# Values of elastic constant C33 and transverse speed of sound for crystals of space group R3m

Here 18 crystals of space group R3m are listed with elastic constant C33 and transverse speed of sound. These values were calculated in the unnamed code with PBEsol.

| crystal | C33 (GPa) | transverse speed of sound (km/s) |
|---|---|---|
| WMoC | 559.14 | 3.3 |
| TaMoN | 463.20 | 2.5 |
| Al3GaInN5 | 396.73 | 4.4 |
| AlB3As2P2 | 301.57 | 3.8 |
| MgAlInO4 | 264.90 | 3.7 |
| CdCu3SiSnO8 | 172.45 | 2.3 |
| ScAlSb2O6 | 153.20 | 2.8 |
| Al2GaIn2P5 | 149.86 | 3.2 |
| Al5SbAsP3 | 147.43 | 3.6 |
| Al7Sb6As | 107.46 | 2.7 |
| Ge11Pb3 | 101.20 | 2.1 |
| CdSnAsP | 92.23 | 2.0 |
| ZnCd4Te3Se2 | 79.12 | 1.7 |
| Mg2Cd2TeSe3 | 73.62 | 1.8 |
| Mg2ZnCd2Te5 | 67.33 | 1.7 |
| Ca2ClF3 | 66.94 | 2.9 |
| MgHgTe2 | 59.11 | 1.5 |
| Cd2PCl | 35.23 | 1.4 |

The elastic constant C33 is highest for WMoC (559.14 GPa). It is lowest for Cd2PCl (35.23 GPa). In most pairs of crystals, the one with the higher elastic constant C33 also has the higher transverse speed of sound. Compare TaMoN with Al5SbAsP3. The elastic constant C33 of TaMoN is higher: 463.20 GPa against 147.43 GPa. The transverse speed of sound of TaMoN is lower: 2.5 km/s against 3.6 km/s. Another departure from the tendency involves Ge11Pb3 and Ca2ClF3. Of the two, Ge11Pb3 has the higher elastic constant C33 (101.20 GPa versus 66.94 GPa). Its transverse speed of sound is lower, however, with 2.1 km/s versus 2.9 km/s for Ca2ClF3. The 4 crystals that contain tellurium have a mean elastic constant C33 of 69.80 GPa. For the others the mean is 215.11 GPa.